# Results for crystals that contain oxygen: band gaps

Calculations with r2SCAN+rVV10 in VASP give the band gaps of 15 crystals that contain oxygen. The table collects the results. Each structure had first been relaxed with a different method, PBEsol. The mean atomic mass depends only on the formula. It is therefore not an outcome of the calculations.

```
crystal              band gap (eV)  mean atomic mass (u)
HfTi2PbO6 (P4/mmm)            0.00                 57.74
Ti2SnPbO6 (P4/mmm)            1.24                 51.76
Li2FeO2 (P-3m1)               0.00                 20.34
BaTiSO2 (P4/mmm)              0.81                 49.85
Ba2NbFeO6 (P4/mmm)            0.00                 51.94
Li2NbBiO6 (R3)                1.88                 41.18
La2PtSnO6 (R-3)               0.00                 68.76
LiTaO3 (P4/mbm)               2.88                 47.18
Zr2TiPb3O9 (Pm)               2.96                 66.39
MnO2 (rutile)                 0.29                 28.98
LaFeO3 (R-3c)                 0.00                 48.55
ZrHf2NbO8 (P-4m2)             0.00                 55.76
Ba3ZrTi2O9 (P4/mmm)           2.17                 49.53
GeO2 (P3_121)                 3.98                 34.88
Zr2TiWO8 (Pm)                 0.00                 45.18
```

On average, the band gap is 0.00 eV for the 3 crystals that contain iron, and 1.35 eV for the rest. No clear connection between the band gap and the mean atomic mass can be seen here.